**Maximum zone-centre phonon frequency without LO shift and volume per atom of crystals of space group I4/mmm**

The table lists the maximum zone-centre phonon frequency without LO shift and volume per atom of 15 crystals of space group I4/mmm. All values were calculated with HSE06 in the unnamed plane-wave code.

| crystal | max. phonon at Γ, no LO shift (cm⁻¹) | volume per atom (Å³) |
|---|---|---|
| InCuAu2 | 152.8 | 17.2 |
| Zr3Ag | 189.5 | 21.4 |
| Au3Pd | 163.7 | 16.9 |
| NbAl5Ni2 | 374.1 | 13.8 |
| As2SeO2 | 463.8 | 14.0 |
| InAuSn | 150.7 | 23.4 |
| InNiSn | 190.0 | 19.3 |
| Zr3Sn | 209.5 | 22.5 |
| CoAuSn | 226.1 | 17.0 |
| Nb2Mo3 | 273.3 | 16.3 |
| NbGe2 | 220.9 | 16.1 |
| Ti2N2O | 783.0 | 13.9 |
| NiAuSn | 198.4 | 17.2 |
| Pt2W | 184.0 | 15.3 |
| Hf3C2N | 646.2 | 12.2 |

Of all the crystals, Ti2N2O has the highest maximum zone-centre phonon frequency without LO shift. It is 783.0 cm⁻¹. At the other end stands InAuSn, with 150.7 cm⁻¹. As a rule, the volume per atom is smaller in the crystals whose maximum zone-centre phonon frequency without LO shift is higher. The rule is not strict. The trend fails for Zr3Sn and Au3Pd. Their maximum zone-centre phonon frequency without LO shift values are 209.5 cm⁻¹ and 163.7 cm⁻¹. Their volume per atom values are 22.5 Å³ and 16.9 Å³. The volume per atom of Zr3Sn is larger, although its maximum zone-centre phonon frequency without LO shift is higher. Another exception is CoAuSn compared with Pt2W. Its maximum zone-centre phonon frequency without LO shift is higher: 226.1 cm⁻¹, while Pt2W has 184.0 cm⁻¹. Still, its volume per atom of 17.0 Å³ is larger than the 15.3 Å³ of Pt2W. InCuAu2 and InAuSn have nearly the same maximum zone-centre phonon frequency without LO shift, 152.8 cm⁻¹ and 150.7 cm⁻¹. Their volume per atom differs clearly: 17.2 Å³ against 23.4 Å³. 5 crystals in the table contain gold. Their mean maximum zone-centre phonon frequency without LO shift is 178.3 cm⁻¹. The other crystals have a mean maximum zone-centre phonon frequency without LO shift of 353.4 cm⁻¹.